Here we turn to 7 bismuth vacancies, whose outward shift of the neighbours and maximum shift of a host atom were calculated with PBE. All calculations were made in VASP, and the table below sets out the results.

| crystal | crystal structure | defect | mean outward shift of neighbours (Å) | max. shift of a host atom (Å) |
|---|---|---|---|---|
| KBi2 | cubic Laves | Bi vacancy, cell of 23 atoms | 0.0 | 0.06 |
| La2BiO2 | I4/mmm | Bi vacancy, cell of 24 atoms | 0.0 | 0.13 |
| Bi2SeO2 | I4/mmm | Bi vacancy, cell of 24 atoms | 0.2 | 0.18 |
| K2AgBi | Cmcm | Bi vacancy, cell of 31 atoms | -0.1 | 0.24 |
| BaMg2Bi2 | P-3m1 | Bi vacancy, +1.5% biaxial strain in the (0001) plane, cell of 29 atoms | -0.1 | 0.35 |
| BiSbTe2Se | – | Bi vacancy (next to 4 Se and 2 Te), sheet, cell of 19 atoms | -0.1 | 0.76 |
| InNi3Bi | P-6m2 | Bi vacancy, cell of 29 atoms | -1.1 | 1.09 |

Of all the crystals in the table, the Bi vacancy in InNi3Bi has the largest maximum shift of a host atom, 1.09 Å, and the Bi vacancy in KBi2 the smallest, 0.06 Å. A larger outward shift of the neighbours mostly goes together with a smaller maximum shift of a host atom in this table, although some crystals depart from this. Compare the Bi vacancy in Bi2SeO2 with the Bi vacancy in KBi2. The outward shift of the neighbours is 0.2 Å for the Bi vacancy in Bi2SeO2 and 0.0 Å for the Bi vacancy in KBi2, so that of the Bi vacancy in Bi2SeO2 is larger. Even so, the maximum shift of a host atom of the Bi vacancy in Bi2SeO2, 0.18 Å, is larger than that of the Bi vacancy in KBi2, 0.06 Å.